**Computed band gap, volume per atom and density for crystals of space group I4_1/amd**

I computed the band gap, volume per atom and density for 10 crystals of space group I4_1/amd with PBEsol, using Quantum ESPRESSO 7.5, and collect the results in the following table. I obtained the mean atomic mass from the formula of each crystal, not from the calculations.

| crystal | mean atomic mass (u) | band gap (eV) | volume per atom (Å³) | density (g/cm³) |
|---|---|---|---|---|
| VW | 117 | 0.00 | 14.4 | 13.55 |
| Li4PbN2 | 38 | 0.18 | 13.6 | 4.57 |
| Ti2C | 36 | 0.00 | 13.0 | 4.58 |
| Ta2N | 125 | 0.00 | 13.0 | 16.06 |
| YScN2 | 40 | 0.00 | 12.8 | 5.26 |
| TiO2 | 27 | 2.10 | 11.3 | 3.90 |
| HfZnN2 | 68 | 1.07 | 11.2 | 10.07 |
| HfTiC2 | 63 | 0.00 | 11.1 | 9.32 |
| SnSiO4 | 35 | 2.26 | 10.7 | 5.46 |
| NbBO4 | 28 | 2.76 | 8.8 | 5.25 |

The mean atomic mass and the band gap tend to move in opposite directions: where the mean atomic mass is higher, the band gap is mostly smaller. I note an exception in HfZnN2 and Ti2C: HfZnN2 has the higher mean atomic mass (68 u, against 36 u for Ti2C), while its band gap of 1.07 eV is larger than the 0.00 eV of Ti2C. The 3 crystals that contain oxygen have a mean band gap of 2.37 eV. For the others the mean is 0.18 eV. With PBEsol, calculated band gaps usually come out smaller than measured values.